**Results for crystals that contain aluminium: bulk modulus and estimated Vickers hardness**

For each of 10 crystals that contain aluminium, the bulk modulus and estimated Vickers hardness were calculated with r2SCAN using the unnamed code and are given in the table below.

| crystal | structure | bulk modulus (GPa) | estimated Vickers hardness (GPa) |
|---|---|---|---|
| AlGaInN3 | P6_3mc | 175 | 13.5 |
| AlGaBAs3 | P3m1 | 85 | 8.4 |
| AlGa2AsP2 | P3m1 | 84 | 7.9 |
| Al2Ga4As3P3 | P1 | 81 | 7.7 |
| Al4As3P | Amm2 | 79 | 7.0 |
| Al3SbAs2 | P3m1 | 67 | 6.0 |
| AlGa2In3As6 | P31m | 64 | 5.3 |
| Al3In3SbAs4P | Cm | 65 | 5.2 |
| AlIn2Sb3 | C222_1 | 47 | 3.9 |
| AlIn2Sb3 | Imm2 | 47 | 3.9 |

Crystals with a higher bulk modulus mostly have a higher estimated Vickers hardness as well. Compare Al3In3SbAs4P and AlGa2In3As6. The bulk modulus is 65 GPa for Al3In3SbAs4P and 64 GPa for AlGa2In3As6, and the estimated Vickers hardness is 5.2 GPa for Al3In3SbAs4P and 5.3 GPa for AlGa2In3As6. The crystal with the higher bulk modulus thus has the lower estimated Vickers hardness, against the tendency. Mean bulk modulus: 56 GPa for the 4 crystals that contain antimony, 95 GPa for the rest. Caveat: these results do not establish that every crystal here can be made. Some exist only on paper.